The table lists ionisation energy and electron affinity for 12 films with (110) faces. All values were calculated with LDA in GPAW. The crystal structures had been relaxed with a different method, PBEsol, before these calculations.

```
crystal,crystal structure,film,ionisation energy (eV),electron affinity (eV)
SiGe(110),zinc blende,"3.9 Å, H-capped",5.0,2.8
Sc2Si2O7(110),C2/m,15.2 Å,7.5,3.5
ZnBeO2(110),I-42d,6.0 Å,6.7,3.9
GaBi(110),–,"9 Å, Bi at the surface",4.3,4.2
GaSb(110),–,"9 Å, Sb at the surface",4.7,4.3
InAs(110),–,"11 Å, As at the surface",5.1,4.5
AgGaS2(110),I-42d,10.0 Å,6.2,4.6
InAlN2(110),I-42d,8.3 Å,5.6,4.7
Hg5Te2S3(110),–,"10 Å, Te at the surface",4.8,4.7
CdS(110),zinc blende,12.5 Å,6.2,4.8
Hg5Te3S2(110),–,"12 Å, S at the surface",5.4,5.4
SnO2(110),rutile,13.5 Å,7.7,7.1
```

The largest electron affinity is found for SnO2(110) (7.1 eV), the smallest for SiGe(110) (2.8 eV). Knowing the electron affinity of a crystal here says little about its ionisation energy.